For 6 crystals of space group Pmmm, we calculated the density, volume per atom and maximum zone-centre phonon frequency without LO shift. The calculations used PET-OMat-S and were carried out in UPET.

| crystal | density (g/cm³) | volume per atom (Å³) | max. phonon at Γ, no LO shift (cm⁻¹) |
|---|---|---|---|
| Sr2Tl2PN | 5.95 | 29.251 | 399.99 |
| FeNi5 | 8.86 | 10.912 | 282.65 |
| Hf2RuSiN4 | 10.52 | 10.695 | 648.42 |
| ZnNi2Re | 12.18 | 12.575 | 253.78 |
| Mn6CuPt5 | 12.82 | 14.768 | 249.12 |
| Fe2Co3Au3 | 13.15 | 13.880 | 232.46 |

As a rule, the density is lower where the maximum zone-centre phonon frequency without LO shift is higher. Hf2RuSiN4 and Sr2Tl2PN break the pattern. The maximum zone-centre phonon frequency without LO shift of Hf2RuSiN4, 648.42 cm⁻¹, is higher than the 399.99 cm⁻¹ of Sr2Tl2PN. Even so, its density is higher: 10.52 g/cm³ against 5.95 g/cm³. The maximum zone-centre phonon frequency without LO shift is highest for Hf2RuSiN4 (648.42 cm⁻¹) and lowest for Fe2Co3Au3 (232.46 cm⁻¹).